# Computed maximum zone-centre phonon frequency without LO shift, density and minimum optical phonon frequency across crystals of space group Cm that contain arsenic

For 9 crystals of space group Cm that contain arsenic we calculated the maximum zone-centre phonon frequency without LO shift, density and minimum optical phonon frequency with PBEsol in GPAW 26.7.0, and the results are in the table below.

| crystal | max. phonon at Γ, no LO shift (cm⁻¹) | density (g/cm³) | min. optical phonon at Γ (cm⁻¹) |
|---|---|---|---|
| GaIn3Sb2As2 | 242.75 | 5.65 | 35.3 |
| Ga3In2SbAs4 | 257.49 | 5.48 | 47.6 |
| Ga5SbAs4 | 270.78 | 5.31 | 51.4 |
| In6AsP5 | 334.13 | 4.95 | 49.7 |
| AlGa4As5 | 358.60 | 4.91 | 66.6 |
| AlIn4As2P3 | 410.72 | 4.79 | 49.4 |
| Al4Sb2AsP | 407.54 | 3.76 | 53.3 |
| Al2InAsP2 | 436.34 | 3.72 | 77.6 |
| Al6As5P | 406.80 | 3.49 | 72.8 |

On the whole, the density and the maximum zone-centre phonon frequency without LO shift move in opposite directions: a higher density tends to come with a lower maximum zone-centre phonon frequency without LO shift. AlIn4As2P3 and Al6As5P go the other way. Although the density of AlIn4As2P3 (4.79 g/cm³) is higher than that of Al6As5P (3.49 g/cm³), the maximum zone-centre phonon frequency without LO shift of AlIn4As2P3 (410.72 cm⁻¹) is higher than that of Al6As5P (406.80 cm⁻¹).